### Elemental crystals: mean nearest-neighbour distance, transverse speed of sound, density and elastic constant C44

The table below lists mean nearest-neighbour distance, transverse speed of sound, density and elastic constant C44 for 12 elemental crystals, all calculated with AM05 in SIESTA 5.4.2.

```
crystal  structure  mean nearest-neighbour distance (Å)  transverse speed of sound (km/s)  density (g/cm³)  C44 (GPa)
C          diamond                                1.543                             12.11             3.53     573.53
Co             fcc                                2.449                              3.43             9.43     158.50
Cr             bcc                                2.437                              4.27             7.75     114.89
Mo             bcc                                2.711                              3.52            10.38     110.14
Cu             fcc                                2.510                              2.60             9.44     105.27
Hf             fcc                                3.122                              1.84            13.78      71.82
Ge         diamond                                2.484                              3.12             5.11      62.40
Al             fcc                                2.818                              3.86             2.83      47.47
Te          P3_221                                2.941                              1.80             6.36      40.73
Sc             fcc                                3.228                              2.79             3.14      37.30
Sn         diamond                                2.850                              2.03             5.53      28.43
Mg             fcc                                3.175                              3.10             1.78      27.40
```

On the whole, crystals with a higher elastic constant C44 have a smaller mean nearest-neighbour distance, though not every pair follows this. Mo and Ge don't fit this. The elastic constant C44 of Mo is higher (110.14 GPa vs. 62.40 GPa), but its mean nearest-neighbour distance of 2.711 Å is larger than the 2.484 Å of Ge. The elastic constant C44 runs from 27.40 GPa for Mg up to 573.53 GPa for C.